The Grüneisen parameter, lattice parameter c, Young's modulus and basal-plane thermal expansion coefficient at 300 K shown for the following 9 crystals of the NiAs type were obtained by calculation, with PET-OMAD-S as the method and UPET 0.3.1 as the code.

```
crystal,Grüneisen parameter at 300 K,c (Å),Young's modulus (GPa),basal-plane thermal expansion coefficient at 300 K (×10⁻⁶/K)
GaAs,1.238,6.28,33,2.6
PtPb,2.991,5.48,61,27.9
PdSb,2.084,5.58,80,8.4
AlAg,0.627,8.83,88,4.3
NiTe,2.226,5.19,98,11.2
BaO,1.853,6.57,75,17.2
PtSn,1.956,5.44,124,12.6
VP,1.483,6.26,295,11.1
AlRu,1.653,7.83,149,7.3
```

Knowing the Young's modulus of a crystal here says little about its Grüneisen parameter. The Young's modulus is highest for VP and lowest for GaAs, with values of 295 GPa and 33 GPa.